For 10 films that contain nitrogen, the electron affinity and ionisation energy were computed with r2SCAN using the unnamed code, and the results are collected in the following table.

| crystal | crystal structure | film | electron affinity (eV) | ionisation energy (eV) |
|---|---|---|---|---|
| Si2CN4(010) | P2_1/m | 5.5 Å | 3.4 | 6.229 |
| SiGeSnN4(010) | P2_1/m | 4.7 Å | 5.6 | 5.979 |
| GaAlN2(100) | P-4m2 | 11.0 Å | 3.3 | 5.786 |
| Al2InN3(11-20) | – | 10 Å, In at the surface | 3.8 | 5.317 |
| GaInAsN(11-20) | R3m | 5.7 Å | 4.7 | 5.178 |
| AlBN2(11-20) | P3m1 | 4.3 Å | 3.0 | 5.040 |
| ScAl6In2N9(11-20) | – | 10 Å, Sc at the surface | 2.7 | 4.603 |
| YScInN3(110) | I4mm | 4.7 Å | 2.7 | 3.633 |
| YSc2N3(001) | Cmcm | 11.7 Å | 2.9 | 3.408 |
| Mg3N2(11-20) | R-3c | 5.4 Å | 2.4 | 2.907 |

- Of the crystals listed, Si2CN4(010) has the highest ionisation energy, 6.229 eV, and Mg3N2(11-20) has the lowest ionisation energy, 2.907 eV.
- When the crystals are compared in pairs, the one with the larger electron affinity usually also has the higher ionisation energy.
- This does not hold for GaInAsN(11-20) compared with Si2CN4(010). With a larger electron affinity, 4.7 eV versus 3.4 eV, GaInAsN(11-20) nonetheless has a lower ionisation energy, 5.178 eV versus 6.229 eV.
- Separating the 3 crystals that contain scandium from the others gives mean ionisation energies of 3.881 eV and 5.205 eV, respectively.